Crystals that contain silicon: minimum direct gap and Debye temperature

This table collects calculated minimum direct gap and Debye temperature for 13 crystals that contain silicon. The calculations were carried out in the unnamed code with r2SCAN. The column for mean atomic mass follows from the formula alone and did not need any calculation.

```
crystal            minimum direct gap (eV)  mean atomic mass (u)  elastic Debye temperature (K)
SiGe7 (Pmn2_1)                        0.25                    67                            397
SiGe7 (P3m1)                          0.37                    67                            397
Si3Sn (C2/m)                          0.53                    51                            443
Si2GeSn (P31m)                        0.61                    62                            393
Si5Ge3 (P-43m)                        0.70                    45                            511
SiGe (P-6m2)                          0.82                    50                            474
Ca3SiS (Imma)                         0.88                    36                            318
ZnAg2SiSe4 (I-4)                      1.40                    78                            200
Si5Ge (P3m1)                          1.76                    36                            581
Zn2SiSnP4 (I-4)                       1.77                    50                            425
Al4SiSnO10 (Amm2)                     4.48                    26                            745
Si3GeO8 (P2/m)                        4.89                    24                           1060
MgSiO3 (R3c)                          6.52                    20                           1016
```

Broadly speaking, the mean atomic mass falls as the Debye temperature rises, though there are some exceptions. Si3Sn goes against this. Its Debye temperature is higher than that of Ca3SiS (443 K against 318 K), yet its mean atomic mass is higher (51 u against 36 u). The mean Debye temperature is 940 K for the 3 crystals that contain oxygen and 414 K for all the others.